We calculated the density, minimum direct gap and volume per atom of 20 crystals that contain potassium with r2SCAN. The calculations used VASP. The table gives the results.

| crystal | structure | density (g/cm³) | minimum direct gap (eV) | volume per atom (Å³) |
|---|---|---|---|---|
| KLi2BN2 | I4/mmm | 2.184 | 4.4 | 11.63 |
| KGaO2 | R-3m | 4.817 | 4.1 | 12.14 |
| KLaZrTiO6 | I-4 | 5.325 | 3.1 | 12.88 |
| KLaZrSnO6 | I-4 | 5.912 | 4.5 | 13.59 |
| KLiNb2O6 | C2 | 3.926 | 4.1 | 13.87 |
| K2PtF6 | P-3m1 | 4.896 | 3.0 | 14.59 |
| K2ScBO4 | F-43m | 2.705 | 3.6 | 15.19 |
| K2CO3 | P2_1/c | 2.470 | 4.6 | 15.49 |
| KIO3 | R3m | 4.028 | 2.9 | 17.64 |
| KNbS2 | P6_3/mmc | 4.003 | 1.4 | 20.34 |
| KLi2Sb | Heusler | 3.114 | 2.2 | 23.29 |
| KNbS3 | R3m | 3.173 | 1.6 | 23.88 |
| K3Ag3As2 | R-3m | 4.435 | 1.4 | 27.65 |
| KPb2Br5 | I4/mcm | 5.502 | 3.5 | 32.18 |
| K3BiCl6 | Fm-3m | 2.528 | 4.5 | 35.41 |
| K4AgAuBi2 | C2/m | 5.151 | 1.4 | 35.43 |
| K3Na3Bi2 | P-6m2 | 3.286 | 0.4 | 38.17 |
| KCdI3 | cubic perovskite | 4.209 | 0.7 | 42.00 |
| K2SnI6 | P2_1/c | 4.146 | 1.2 | 42.64 |
| Cs2KSbI6 | Fm-3m | 3.876 | 2.6 | 50.90 |

- The volume per atom ranges from 11.63 Å³ for KLi2BN2 to 50.90 Å³ for Cs2KSbI6.
- Crystals with a larger volume per atom tend to have a smaller minimum direct gap.
- Compare K3BiCl6 with K2PtF6. The volume per atom of K3BiCl6 is larger, at 35.41 Å³ against 14.59 Å³. But its minimum direct gap is larger, at 4.5 eV against 3.0 eV.
- On average, the volume per atom is 38.30 Å³ for the 4 crystals that contain iodine. For the rest, it is 21.61 Å³.
- Compare K3BiCl6 and K4AgAuBi2. Their volumes per atom, 35.41 Å³ and 35.43 Å³, are almost equal. Their minimum direct gaps, 4.5 eV and 1.4 eV, are clearly different.